We compute the densities of states near the Fermi level of 19 crystals that contain hafnium with PBEsol, using CP2K 2026.2, and collect the results in the table below. We derive the mean atomic mass from each formula, independently of the calculations.

```
crystal     structure  DOS within 0.2 eV of the Fermi level (states/eV per atom)  mean atomic mass (u)
HfTa3            Cmmm                                                       1.46                   180
Hf2S         P6_3/mmc                                                       0.39                   130
HfWN2           P-6m2                                                       0.17                    98
HfN         rock salt                                                       0.30                    96
ZrHfNbSe6        P3m1                                                       0.85                    93
ZrHf3N4         Pm-3m                                                       0.30                    85
HfTa2NbC4        Pmm2                                                       0.31                    85
HfNbPb2O6      P4/mmm                                                       0.36                    78
ZrHf2TiSi4         Pm                                                       0.26                    76
Hf2TiN3          Immm                                                       0.36                    74
HfTiSi2Ge2       F222                                                       0.34                    71
HfWO4           I-4m2                                                       0.41                    71
Hf3V2N5          R-3m                                                       0.47                    71
ZrHf2Nb2N5        R3m                                                       0.33                    70
Sc2Hf3C4N         R3m                                                       0.26                    69
HfTiB2         Pmc2_1                                                       0.49                    62
HfTiMoN3         P3m1                                                       0.48                    61
HfTiSi4          F222                                                       0.34                    56
HfTi2CN2        P-3m1                                                       0.32                    52
```

In this set, the density of states near the Fermi level does not follow the mean atomic mass in any evident way. The table spans density of states near the Fermi level values between 0.17 states/eV per atom, for HfWN2, and 1.46 states/eV per atom, for HfTa3.